### Calculated elastic constant C11, volume per atom, elastic constant C33 and minimum optical phonon frequency for crystals of space group P3m1

Each of the 12 crystals of space group P3m1 in the table was calculated with Stillinger-Weber in LAMMPS, and the columns give the elastic constant C11, volume per atom, elastic constant C33 and minimum optical phonon frequency that came out.

| crystal | C11 (GPa) | volume per atom (Å³) | C33 (GPa) | min. optical phonon at Γ (cm⁻¹) |
|---|---|---|---|---|
| ZnCd2S3 | 133 | 22.99 | 133.47 | 78.6 |
| Zn6TeS5 | 179 | 21.49 | 129.62 | 38.2 |
| Cd4HgS5 | 115 | 24.89 | 119.98 | 24.5 |
| Cd4Hg2SeS5 | 110 | 25.39 | 113.75 | 33.5 |
| Zn2Cd2Te2SeS | 95 | 27.31 | 105.76 | 45.2 |
| ZnCd5Se4S2 | 109 | 25.83 | 105.12 | 35.7 |
| Zn2CdTe2Se | 84 | 28.04 | 100.38 | 50.5 |
| ZnCd7Se8 | 101 | 26.99 | 98.81 | 24.7 |
| CdHg3TeS3 | 87 | 26.87 | 97.93 | 33.7 |
| Zn5CdTe5S | 87 | 27.57 | 93.85 | 29.4 |
| Zn3CdTe3Se | 82 | 28.11 | 90.71 | 40.8 |
| ZnCd3Te2Se2 | 84 | 29.34 | 87.22 | 40.9 |

Among these crystals, ZnCd3Te2Se2 has the lowest elastic constant C33, 87.22 GPa, while ZnCd2S3 has the highest elastic constant C33, 133.47 GPa. There is a tendency in the table: a higher elastic constant C11 mostly comes with a higher elastic constant C33.

Compare CdHg3TeS3 with Zn2CdTe2Se. Although CdHg3TeS3 has a higher elastic constant C11 (87 GPa versus 84 GPa), its elastic constant C33 is lower (97.93 GPa versus 100.38 GPa). Of the crystals in the table, 8 contain sulfur. Their mean elastic constant C33 is 112.44 GPa, while the others have a mean of 94.28 GPa.